The table lists the density, maximum atomic spin moment and volume per atom of 6 crystals of space group I-4m2, calculated with LDA in the unnamed plane-wave code.

```
crystal    density (g/cm³)  max. spin moment of an atom (μB)  volume per atom (Å³)
SrVNiAs2               6.3                               0.9                18.259
Li2FeNiO4              5.2                               2.1                 7.717
Mn2SeO                 7.0                               2.5                12.163
CaCoNiSn2              6.9                               0.5                18.943
FeO                    5.8                               2.2                10.197
MnO                    5.2                               3.3                11.295
```

The volume per atom and the density tend to rise together. Where the volume per atom is larger, the density is mostly higher. SrVNiAs2 departs from the tendency relative to Mn2SeO: a larger volume per atom (18.259 Å³ against 12.163 Å³) with a lower density (6.3 g/cm³ against 7.0 g/cm³).

The density follows from two quantities: mean atomic mass in u and volume per atom in Å³. Their ratio, times 1.6605, is the density in g/cm³. Mean volume per atom: 14.973 Å³ for the 3 crystals that contain nickel, 11.218 Å³ for the rest. CaCoNiSn2 has the largest volume per atom in the table, 18.943 Å³, and Li2FeNiO4 the smallest, 7.717 Å³.

Calculations of this kind say nothing about whether each crystal can be made, and some of these crystals exist only on paper.